# Crystals of space group P-43m and their calculated band gap and lattice parameter a

The table lists the band gap and lattice parameter a of 13 crystals of space group P-43m, calculated with PW91 in GPAW 26.7.0. The mean atomic mass is not a calculated result but follows directly from the chemical formula.

```
crystal,band gap (eV),mean atomic mass (u),a (Å)
K4SnTe4,0.784,87,7.28
K4SnS4,1.806,45,6.57
In4SbAs3,0.000,101,6.28
In4As3P,0.000,89,6.11
SiGe4Sn3,0.000,84,6.05
Al4SbAs3,0.760,57,5.85
Al3InAs4,1.148,62,5.83
Ga3AlAs4,0.501,67,5.75
Si3Ge4Sn,0.179,62,5.75
GaAl3As4,1.021,56,5.74
Si3Ge5,0.249,56,5.64
Si4Ge3C,0.000,43,5.30
Si4GeC3,0.000,28,4.70
```

Of all entries, the lattice parameter a is largest for K4SnTe4, at 7.28 Å, and smallest for Si4GeC3, at 4.70 Å. As a rule, though not without exception, the crystals with a higher mean atomic mass also show a larger lattice parameter a. Ga3AlAs4 and K4SnS4 run against this tendency. The mean atomic mass of Ga3AlAs4 is higher (67 u against 45 u), yet its lattice parameter a is smaller (5.75 Å against 6.57 Å). The 4 crystals that contain tin have a mean lattice parameter a of 6.41 Å, compared with 5.69 Å for the rest.